## Table of lattice parameter a and density for crystals of space group P6_222

The lattice parameter a and density below were calculated for 6 crystals of space group P6_222 with optB88-vdW, using CP2K 2026.2.

| crystal | a (Å) | density (g/cm³) |
|---|---|---|
| TiO2 | 5.73 | 2.2 |
| GeO2 | 5.38 | 3.5 |
| SiO2 | 5.07 | 2.4 |
| NbGe2 | 5.07 | 7.8 |
| TaGe2 | 5.06 | 10.7 |
| CrSi2 | 4.42 | 5.0 |

TaGe2 has the highest density in the table, 10.7 g/cm³, and TiO2 the lowest density, 2.2 g/cm³. A higher density tends to go with a smaller lattice parameter a.

GeO2 and SiO2 are an exception. With 3.5 g/cm³ against 2.4 g/cm³, GeO2 has the higher density, yet its lattice parameter a of 5.38 Å is larger than the 5.07 Å of SiO2. Crystals that contain oxygen (3 in the table) average 2.7 g/cm³ in density, the rest 7.8 g/cm³.